### Computed maximum atomic spin moments for crystals that contain iron

The maximum atomic spin moments reported here for 19 crystals that contain iron are calculated values. They were obtained with GPAW, using rSCAN. The structures used here were obtained from a previous relaxation with PBEsol. The mean atomic mass is not a calculated quantity. It follows directly from the chemical formula.

| crystal | structure | mean atomic mass (u) | max. spin moment of an atom (μB) |
|---|---|---|---|
| LiFeS2 | P-3m1 | 32 | 1.13 |
| FeCoCu | P3m1 | 59 | 2.71 |
| SrFe2Bi2 | I4/mmm | 123 | 2.80 |
| MnFeB8 | P2/m | 20 | 0.70 |
| FeAuPt2 | P4/mmm | 161 | 3.42 |
| FeCoPt | P3m1 | 103 | 3.03 |
| Fe8PbSbAs2 | I4mm | 77 | 2.76 |
| Fe2BiAsO6 | R3 | 49 | 3.99 |
| BaLa2FeO6 | R-3 | 57 | 3.41 |
| CaLa2FeO6 | R-3 | 47 | 3.39 |
| FeCoB2 | Pmn2_1 | 34 | 1.72 |
| CrFeO3 | R32 | 31 | 3.93 |
| Fe4SbAs | P4mm | 70 | 2.74 |
| Fe4Si3Pb | R3 | 64 | 1.92 |
| SrLa2FeO6 | R-3 | 52 | 3.40 |
| MnFe | CsCl type | 55 | 1.82 |
| Fe4PbAs | P4mm | 84 | 2.74 |
| MnGa4FeO8 | F-43m | 37 | 4.36 |
| FeCoNiPt | Pmmm | 92 | 3.12 |

The maximum atomic spin moment ranges from 0.70 μB for MnFeB8 to 4.36 μB for MnGa4FeO8. When the crystals are compared by maximum atomic spin moment, no consistent trend in the mean atomic mass is observed.

Although the maximum atomic spin moments of FeAuPt2 and SrLa2FeO6 are almost equal, at 3.42 μB and 3.40 μB, their mean atomic masses are clearly different, at 161 u and 52 u. The 6 crystals that contain oxygen have a mean maximum atomic spin moment of 3.75 μB, whereas the mean for the remaining crystals is 2.35 μB.